We calculate the refractive index and linear thermal expansion coefficient at 300 K of 6 crystals with the antifluorite structure with PBE in Quantum ESPRESSO, and the following table reports the results.

```json
[
  {"crystal": "Na2O", "long-wavelength refractive index": 1.8, "linear thermal expansion at 300 K (×10⁻⁶/K)": 28.65},
  {"crystal": "Rb2S", "long-wavelength refractive index": 1.8, "linear thermal expansion at 300 K (×10⁻⁶/K)": 31.05},
  {"crystal": "Na2S", "long-wavelength refractive index": 1.9, "linear thermal expansion at 300 K (×10⁻⁶/K)": 27.02},
  {"crystal": "Li2Se", "long-wavelength refractive index": 2.1, "linear thermal expansion at 300 K (×10⁻⁶/K)": 24.95},
  {"crystal": "Li2S", "long-wavelength refractive index": 2.0, "linear thermal expansion at 300 K (×10⁻⁶/K)": 23.55},
  {"crystal": "Li2Te", "long-wavelength refractive index": 2.2, "linear thermal expansion at 300 K (×10⁻⁶/K)": 25.56}
]
```

The series Li2S 2.0, Li2Se 2.1, Li2Te 2.2 changes only one element, moving down its group, and the refractive index grows at each step. On the whole, the refractive index falls as the linear thermal expansion coefficient at 300 K rises, although the trend admits exceptions. One exception concerns Li2Te and Li2S: Li2Te has the larger linear thermal expansion coefficient at 300 K, 25.56 ×10⁻⁶/K compared with 23.55 ×10⁻⁶/K, but its refractive index, 2.2, is higher than the 2.0 of Li2S.